Computed band gap, electron affinity, mean nearest-neighbour distance and ionisation energy for sheets that contain bismuth

Here are 6 sheets that contain bismuth, each with its band gap, electron affinity, mean nearest-neighbour distance and ionisation energy. The numbers come from calculations with revPBE+D3(BJ), run in CP2K.

```
crystal            form  band gap (eV)  electron affinity (eV)  mean nearest-neighbour distance (Å)  ionisation energy (eV)
BiIO           2 layers           1.59                   4.904                                2.699                   6.490
Bi2S3      single layer           1.20                   5.125                                2.781                   6.322
Bi2Se3     single layer           1.05                   4.793                                2.898                   5.840
Bi4Te3S3   single layer           1.07                   4.662                                2.871                   5.734
Bi4Te3Se3  single layer           1.03                   4.527                                2.954                   5.561
Bi2Te3     single layer           1.13                   4.151                                3.089                   5.277
```

As a rule, the mean nearest-neighbour distance is smaller where the band gap is larger. Compare Bi2Te3 with Bi2Se3. The band gap is 1.13 eV for Bi2Te3 and 1.05 eV for Bi2Se3. The mean nearest-neighbour distance is 3.089 Å for Bi2Te3 and 2.898 Å for Bi2Se3. So Bi2Te3 has the larger band gap but the larger mean nearest-neighbour distance.